Calculated ionisation energy and band gap of 21 films with (110) faces (r2SCAN, the unnamed code).

```
crystal        crystal structure                     film  ionisation energy (eV)  band gap (eV)
ZnCdO2(110)               P4/mmm                    4.6 Å                    4.75          0.428
CdSe(110)              rock salt                    8.0 Å                    5.25          0.443
HgTe(110)            zinc blende                   11.5 Å                    5.05          0.619
Mg5Ni2O7(110)                  –  10 Å, Ni at the surface                    5.42          0.662
YSc2N3(110)               I4/mmm                    4.6 Å                    3.04          0.783
GaAlAs2(110)               I-42d                   14.0 Å                    5.39          1.152
MgSiP2(110)                I-42d                    8.1 Å                    5.54          1.311
SiGe(110)            zinc blende          9.9 Å, H-capped                    4.63          1.314
GaP(110)             zinc blende                   17.5 Å                    5.53          1.342
CdSiP2(110)                I-42d                   18.0 Å                    5.69          1.352
MgVO3(110)                  Cmcm                    9.3 Å                    4.48          1.371
Cd2SeS(110)                I-42d                    4.2 Å                    6.10          2.389
MgO(110)               rock salt                    6.0 Å                    4.91          2.604
BeSe(110)            zinc blende                    9.2 Å                    6.27          2.734
TiO2(110)               P4_2/mnm                    6.5 Å                    7.82          2.817
Bi2SeO6(110)                Ccce                    8.0 Å                    6.87          3.145
ZrTiO4(110)                 C2/m                    7.4 Å                    7.39          3.718
HfO2(110)                 P2_1/c                    7.2 Å                    6.29          4.508
YTaO4(110)                  C2/c                    4.7 Å                    6.52          5.008
Cs3AlF6(110)               Fm-3m                   13.0 Å                    6.79          5.885
SiO2(110)                 C222_1                    4.4 Å                    8.76          6.435
```

On the whole, the band gap is larger where the ionisation energy is higher. Mg5Ni2O7(110) is an exception: its ionisation energy is higher than that of MgVO3(110) (5.42 eV against 4.48 eV), yet its band gap is smaller (0.662 eV against 1.371 eV). MgSiP2(110) and MgO(110) also depart from the tendency: the ionisation energy of MgSiP2(110) is higher (5.54 eV against 4.91 eV), but its band gap is smaller (1.311 eV against 2.604 eV). Bi2SeO6(110) and Cs3AlF6(110) have nearly the same ionisation energy (6.87 eV and 6.79 eV) but a clearly different band gap (3.145 eV and 5.885 eV). Of all entries, SiO2(110) has the highest ionisation energy and YSc2N3(110) the lowest ionisation energy, at 8.76 eV and 3.04 eV.